Calculated mean nearest-neighbour distance and Debye temperature for crystals of three elements

SevenNet-l3i5 calculations in SevenNet gave the mean nearest-neighbour distance and Debye temperature listed here for 13 crystals of three elements.

```
crystal                    mean nearest-neighbour distance (Å)  elastic Debye temperature (K)
Ni3AuSn2 (P6/mmm)                                         2.63                            251
ScTaO4 (Pc)                                               1.99                            450
Zn2TeSe (P3m1)                                            2.54                            218
ZrAlCu2 (Heusler)                                         2.70                            278
Mn3Ni3Sn2 (Amm2)                                          2.51                            308
RbNiF3 (cubic perovskite)                                 2.24                            410
Al2BiP (R-3m)                                             2.68                            250
GaInBi2 (P-4m2)                                           2.83                            121
LuGaB4 (Cmmm)                                             1.97                            501
Ni2CuSn3 (R-3c)                                           2.54                            199
Na2AlIn (F-43m)                                           3.13                            186
NbAlO4 (I4_1/a)                                           1.84                            436
MgSiN2 (P3m1)                                             1.79                            706
```

Mean nearest-neighbour distance and Debye temperature mostly run opposite: a larger mean nearest-neighbour distance usually comes with a lower Debye temperature. Compare ZrAlCu2 and Ni2CuSn3: the mean nearest-neighbour distance of ZrAlCu2 is larger (2.70 Å against 2.54 Å), but its Debye temperature is higher (278 K against 199 K). Na2AlIn tops the table in mean nearest-neighbour distance with 3.13 Å, while MgSiN2 is at the bottom with 1.79 Å.